The table lists the band gaps of 8 crystals that contain arsenic, calculated with TASK in GPAW 26.7.0. All structures were relaxed with PBE+D3(BJ) before these calculations. The mean atomic mass does not come from the calculations. It follows from the formula.

| crystal | structure | band gap (eV) | mean atomic mass (u) |
|---|---|---|---|
| SbAsI6 | R3 | 2.44 | 119.76 |
| As2Te3 | C2/m | 0.35 | 106.53 |
| Sb3AsTe3Se3 | Cm | 0.23 | 105.99 |
| As2Se3 | C2/m | 0.81 | 77.35 |
| ScVAs2Br2 | Pm | 0.89 | 67.59 |
| TiAsCl | P3m1 | 0.89 | 52.75 |
| As2S3 | C2/m | 1.19 | 49.20 |
| Al2B2AsPN2 | P-6m2 | 0.40 | 26.19 |

The table reveals no clear link between the mean atomic mass and the band gap. Along As2S3 1.19 eV, As2Se3 0.81 eV, As2Te3 0.35 eV, one element descends its group and the band gap falls step by step.